Table of density, band gap and volume per atom: crystals of space group R-3

Calculated values of density, band gap and volume per atom follow for 12 crystals of space group R-3. Method: rev-vdW-DF2. Program: Quantum ESPRESSO 7.5.

```
crystal    density (g/cm³)  band gap (eV)  volume per atom (Å³)
Sn2O3                 5.49          2.455                  17.3
AlCl3                 2.49          5.225                  22.3
S                     2.36          1.732                  22.5
FePTe3                6.67          0.000                  23.4
CdPSe3                5.06          1.049                  25.0
ScCl3                 2.45          3.596                  25.6
AgBiP2Se6             5.50          1.109                  25.7
Se                    4.96          0.965                  26.4
InGeTe3               5.96          0.311                  31.8
GeSbTe3               5.93          0.000                  32.3
GeBiTe3               6.58          0.151                  33.5
SbI3                  5.01          1.980                  41.6
```

- Among the crystals, the 4 that contain tellurium average 0.115 eV in band gap. The others average 2.264 eV.
- A higher density tends to go with a smaller band gap, though not in every case.
- Not every pair follows the tendency. Sn2O3 has a higher density than Se (5.49 g/cm³ and 4.96 g/cm³), but its band gap is larger (2.455 eV and 0.965 eV).